## Table: distance to the site's neighbours and change in volume per atom, iron-doped crystals

Below are 8 iron-doped crystals with their distance to the site's neighbours and change in volume per atom. All values were calculated in UPET at the PET-OMat-S level.

```
crystal    crystal structure                      defect  mean distance to neighbours (Å)  change in volume (%)
Ru                       fcc  Fe-doped, cell of 27 atoms                             2.67                 -0.69
Ir                       fcc  Fe-doped, cell of 27 atoms                             2.71                 -0.80
GaAlN2                Pmn2_1  Fe-doped, cell of 32 atoms                             1.99                  0.28
HfO2                P4_2/nmc  Fe-doped, cell of 48 atoms                             1.93                  0.71
Sc5Co4Ni              P4/mmm  Fe-doped, cell of 40 atoms                             2.69                 -0.07
Ti2VN3                I4/mmm  Fe-doped, cell of 30 atoms                             2.14                  0.40
Mg4NiO5                 C2/m  Fe-doped, cell of 50 atoms                             2.17                  0.52
Cu2ZnSnS4                I-4  Fe-doped, cell of 32 atoms                             2.28                 -2.19
```

Where the distance to the site's neighbours is larger, the change in volume per atom tends to be smaller. Compare Fe-doped Sc5Co4Ni with Fe-doped Cu2ZnSnS4: Fe-doped Sc5Co4Ni has the larger distance to the site's neighbours (2.69 Å against 2.28 Å) but the larger change in volume per atom (-0.07 % against -2.19 %).